The table lists the volume per atom and density of states near the Fermi level of 10 crystals of space group Pmmn that contain gold, calculated with PBEsol in VASP. Unlike the other columns, the mean atomic mass was obtained from the formula alone.

| crystal | mean atomic mass (u) | volume per atom (Å³) | DOS within 0.2 eV of the Fermi level (states/eV per atom) |
|---|---|---|---|
| InAu2Sb | 158 | 22.45 | 0.32 |
| Au3Pb | 200 | 20.46 | 0.29 |
| Au3Bi | 200 | 20.28 | 0.40 |
| Ag2AuSn | 133 | 18.26 | 0.29 |
| InAu3 | 176 | 17.89 | 0.31 |
| AgAu3 | 175 | 16.91 | 0.34 |
| Ag3Au | 130 | 16.71 | 0.24 |
| Au3Pd | 174 | 16.35 | 0.28 |
| Cu2AuSn | 111 | 15.41 | 0.26 |
| CuAu | 130 | 14.33 | 0.27 |

InAu2Sb had the largest volume per atom in the table (22.45 Å³), and CuAu had the smallest volume per atom (14.33 Å³). As a tendency, the volume per atom was larger for crystals with a higher density of states near the Fermi level. One exception was AgAu3: its density of states near the Fermi level was higher than that of Au3Pb (0.34 states/eV per atom against 0.29 states/eV per atom), yet its volume per atom was smaller (16.91 Å³ against 20.46 Å³).